The volume per atom and density of crystals of two elements from calculation

For 6 crystals of two elements, the volume per atom and density given below were calculated with WC in GPAW. The mean atomic mass is not a calculated result but follows directly from the chemical formula.

| crystal | volume per atom (Å³) | mean atomic mass (u) | density (g/cm³) |
|---|---|---|---|
| PtSe2 (CdI2 type) | 19.9 | 117.67 | 9.8 |
| TiTe2 (CdI2 type) | 25.3 | 101.02 | 6.6 |
| SnSe2 (CdI2 type) | 26.2 | 92.22 | 5.9 |
| CdSe (wurtzite) | 28.1 | 95.69 | 5.7 |
| TiSe2 (CdI2 type) | 20.7 | 68.60 | 5.5 |
| BAs (zinc blende) | 13.6 | 42.87 | 5.2 |

Ordered by density, the crystals fall roughly into the same order of mean atomic mass. One departure from this trend concerns SnSe2 and CdSe. Although the density of SnSe2 is higher (5.9 g/cm³ versus 5.7 g/cm³), its mean atomic mass is lower (92.22 u versus 95.69 u). The lower density of CdSe relative to SnSe2, despite its heavier atoms, follows from the space each atom occupies: the volume per atom is 28.1 Å³ for CdSe and 26.2 Å³ for SnSe2. As density is mean atomic mass divided by volume per atom, the larger volume decides the comparison. No crystal in the table exceeds PtSe2 in density, at 9.8 g/cm³, and none falls below BAs, at 5.2 g/cm³.